Table of crystals that contain gallium with effective electron mass, volume per atom and band gap

This table covers 6 crystals that contain gallium. For each crystal it gives the effective electron mass, volume per atom and band gap. The values come from calculations with PBEsol+U in VASP.

| crystal | structure | electron mass (mₑ) | volume per atom (Å³) | band gap (eV) |
|---|---|---|---|---|
| AlGaCu2O4 | C2/m | 0.461 | 10.37 | 1.9 |
| Zn2GaPN4 | I-4 | 0.334 | 10.15 | 3.1 |
| ZnAl3GaCdO8 | R3m | 0.299 | 10.20 | 2.9 |
| ZnAl2Ga2CdO8 | Imm2 | 0.271 | 10.43 | 2.6 |
| ZnAlGa3CdO8 | R3m | 0.246 | 10.66 | 2.3 |
| GaCuSeS | Cc | 0.106 | 19.83 | 0.9 |

No crystal in the table has a volume per atom above that of GaCuSeS, which is 19.83 Å³. No crystal has one below that of Zn2GaPN4, which is 10.15 Å³. Crystals with a larger band gap mostly have a smaller volume per atom. An exception is ZnAl2Ga2CdO8. Its band gap of 2.6 eV is larger than the 1.9 eV of AlGaCu2O4. Its volume per atom of 10.43 Å³ is larger than the 10.37 Å³ of AlGaCu2O4.